Calculated bulk modulus, maximum zone-centre phonon frequency without LO shift and elastic constant C33 for crystals of space group I-42m

The table lists bulk modulus, maximum zone-centre phonon frequency without LO shift and elastic constant C33 for 6 crystals of space group I-42m. All values were calculated with PET-OMAD-S in UPET.

```
crystal,bulk modulus (GPa),"max. phonon at Γ, no LO shift (cm⁻¹)",C33 (GPa)
In4SbAs2P,54,306.78,72
CaRu4Sn6,121,272.12,199
Rb3VO8,34,936.14,45
GaAl3N4,191,702.72,279
ZnAg2SnS4,64,329.41,89
ZnCu2SiSe4,71,399.52,95
```

The order by the elastic constant C33 and the order by the bulk modulus are identical, without exception. The bulk modulus ranges from 34 GPa for Rb3VO8 to 191 GPa for GaAl3N4.